Crystals that contain lithium: degree of spin polarisation near the Fermi level and net spin moment per atom

Below are calculated values of degree of spin polarisation near the Fermi level and net spin moment per atom for 8 crystals that contain lithium. The calculations used LDA in SIESTA. Before these calculations, each structure had been relaxed with PBEsol. Unlike the other columns, the mean atomic mass follows directly from the formula.

\begin{tabular}{lrrrr}
\hline
crystal & structure & degree of spin polarisation (\%) & net moment per atom (μB) & mean atomic mass (u) \\
\hline
LiNiO2 & C2/m & 94.5 & 0.245 & 24 \\
Li2VGaO4 & C2/m & 99.8 & 0.250 & 25 \\
Li6CoAs2 & P-62m & 43.5 & 0.086 & 28 \\
Li6CoSn2 & P-62m & 58.6 & 0.112 & 38 \\
Li6CoSb2 & P-62m & 48.1 & 0.107 & 38 \\
Li2HfVO4 & P4/mmm & 44.1 & 0.220 & 38 \\
Li6CoPb2 & P-62m & 55.7 & 0.112 & 57 \\
Li6CoBi2 & P-62m & 49.6 & 0.110 & 58 \\
\hline
\end{tabular}

Of all entries, Li2VGaO4 shows the highest degree of spin polarisation near the Fermi level (99.8 %). The lowest degree of spin polarisation near the Fermi level belongs to Li6CoAs2 (43.5 %). In this table, the degree of spin polarisation near the Fermi level tends to be higher where the net spin moment per atom is larger.

Li2HfVO4 has a larger net spin moment per atom than Li6CoBi2, at 0.220 μB against 0.110 μB. Yet its degree of spin polarisation near the Fermi level is lower, at 44.1 % against 49.6 %. The 3 crystals that contain oxygen have a mean degree of spin polarisation near the Fermi level of 79.5 %. The others have a mean of 51.1 %.